Point defects in crystals that contain oxygen: maximum gap near the Fermi level and maximum atomic spin moment

We run SIESTA with PBE+U on 8 point defects in crystals that contain oxygen and report their calculated maximum gap near the Fermi level and maximum atomic spin moment in the table. The crystal structures stem from an earlier r2SCAN relaxation.

| crystal | crystal structure | defect | max. gap near the Fermi level (eV) | max. spin moment of an atom (μB) |
|---|---|---|---|---|
| ZrHfTi2O8 | Cm | Al-doped, cell of 36 atoms | 2.918 | 0.2 |
| TiO2 | Pbcn | Cl-doped, cell of 24 atoms | 2.115 | 0.6 |
| Zr2HfTiO8 | I-42m | Zr vacancy, cell of 23 atoms | 3.003 | 0.7 |
| HfVO4 | Pmn2_1 | Bi-doped, cell of 24 atoms | 1.222 | 1.1 |
| ZrCrO3 | Pnma | 8.33% N | 0.712 | 3.6 |
| AlCuO2 | R-3m | Mn-doped, cell of 28 atoms | 1.097 | 4.2 |
| LiVMnO4 | Cmcm | 6.25% N | 1.191 | 4.6 |
| MnAgPO4 | P-1 | Sn-doped, cell of 28 atoms | 0.734 | 4.7 |

The maximum gap near the Fermi level ranges from 0.712 eV for ZrCrO3 with 8.33% N to 3.003 eV for the Zr vacancy in Zr2HfTiO8. Crystals with a larger maximum gap near the Fermi level mostly have a smaller maximum atomic spin moment. One exception involves LiVMnO4 with 6.25% N and ZrCrO3 with 8.33% N. The maximum gap near the Fermi level of LiVMnO4 with 6.25% N is larger (1.191 eV against 0.712 eV), but its maximum atomic spin moment is larger (4.6 μB against 3.6 μB). The mean maximum gap near the Fermi level reaches 2.679 eV among the 3 crystals that contain titanium and 0.991 eV among the rest.